Crystals of three elements: minimum direct gaps

We calculate the minimum direct gaps of 8 crystals of three elements with DD-PBE0 in VASP 6.6.1 and collect the values in the table below. All structures were relaxed with r2SCAN before these calculations. The mean atomic mass is not a result of the calculations but follows from the formula.

```
crystal               mean atomic mass (u)  minimum direct gap (eV)
Ba2AuN (R3m)                         121.4                      1.3
LaAlSe3 (R-3c)                        80.6                      1.1
Zn2HgS3 (R3m)                         71.3                      1.6
BaWO4 (I4_1/a)                        64.2                      7.7
SrHfO3 (P6_3/mmc)                     62.8                      5.9
MgZn2S3 (R3m)                         41.9                      3.8
Ca4ClF7 (Pm)                          27.4                     10.0
Al11InO17 (P6_3/mmc)                  23.6                      6.1
```

LaAlSe3 shows the smallest minimum direct gap, 1.1 eV, and Ca4ClF7 the largest, 10.0 eV. The minimum direct gap and the mean atomic mass largely move in opposite directions. BaWO4 and MgZn2S3 go against this tendency: BaWO4 has the larger minimum direct gap (7.7 eV against 3.8 eV), yet its mean atomic mass is higher (64.2 u against 41.9 u). The mean minimum direct gap is 6.6 eV for the 3 crystals that contain oxygen and 3.6 eV for all others.